## The band gap, effective hole mass and volume per atom of crystals of three elements

None of the numbers in this table were measured. They are the band gap, effective hole mass and volume per atom of 11 crystals of three elements, computed with WC in SIESTA 5.4.2.

| crystal | structure | band gap (eV) | hole mass (mₑ) | volume per atom (Å³) |
|---|---|---|---|---|
| Cd5SeS4 | Cm | 1.0 | 0.269 | 25.6 |
| Al5AsP4 | I-4m2 | 1.4 | 0.336 | 21.2 |
| InTlS2 | I4/mcm | 0.7 | 0.495 | 25.1 |
| BaLi2Se2 | I4/mmm | 1.6 | 0.532 | 22.7 |
| KLaSe2 | R-3m | 2.2 | 0.589 | 31.6 |
| Zn3MoN4 | P2_1 | 0.4 | 0.745 | 12.4 |
| Ag2PtCl6 | Fm-3m | 1.1 | 1.642 | 22.0 |
| MgSnO3 | R-3 | 2.4 | 1.924 | 11.6 |
| KClO3 | R3m | 4.5 | 2.401 | 15.8 |
| HfTiO4 | P2_1/c | 2.1 | 2.524 | 11.4 |
| LiCoO2 | R-3m | 0.9 | 3.740 | 8.0 |

There is a general tendency in the table for a larger volume per atom to go along with a smaller effective hole mass. Compare KLaSe2 and Al5AsP4: the volume per atom is larger for KLaSe2 (31.6 Å³, against 21.2 Å³), while the effective hole mass is larger (0.589 mₑ, against 0.336 mₑ). On average, the effective hole mass is 2.647 mₑ for the 4 crystals that contain oxygen and 0.658 mₑ for the remaining ones. No crystal here exceeds LiCoO2 in effective hole mass, which reaches 3.740 mₑ, and none falls below Cd5SeS4, at 0.269 mₑ.